# A worked example: volume per atom and formation energy in crystals of space group P6/mmm

We calculated the volume per atom and formation energy of 11 crystals of space group P6/mmm with PBEsol, running the calculations in GPAW. The table gathers the results. Unlike the other values, the mean atomic mass is simply worked out from the formula of each crystal.

| crystal | mean atomic mass (u) | volume per atom (Å³) | formation energy (eV/atom) |
|---|---|---|---|
| NaLaPt10 | 176.06 | 18.0 | -0.4010 |
| ZnBi2 | 161.11 | 27.5 | 0.2603 |
| CeIr3B2 | 123.07 | 13.4 | -0.6550 |
| KYAg10 | 100.56 | 20.2 | -0.0260 |
| FeNiSn2 | 87.99 | 16.9 | -0.1780 |
| FeGe | 64.24 | 13.9 | -0.1969 |
| ZrCo6Si6 | 47.18 | 11.8 | -0.6787 |
| YMn2Al3 | 46.62 | 16.8 | -0.2566 |
| BaAl9Fe2 | 40.99 | 17.9 | -0.3262 |
| NaCdC12 | 19.97 | 12.8 | 0.0608 |
| AlB2 | 16.20 | 8.5 | -0.0653 |

The largest volume per atom belongs to ZnBi2 (27.5 Å³), the smallest to AlB2 (8.5 Å³). A crystal with a higher mean atomic mass will, more often than not, also have a larger volume per atom. Not every pair follows this rule. CeIr3B2 has a higher mean atomic mass than BaAl9Fe2 (123.07 u against 40.99 u), yet its volume per atom is smaller: 13.4 Å³ against 17.9 Å³.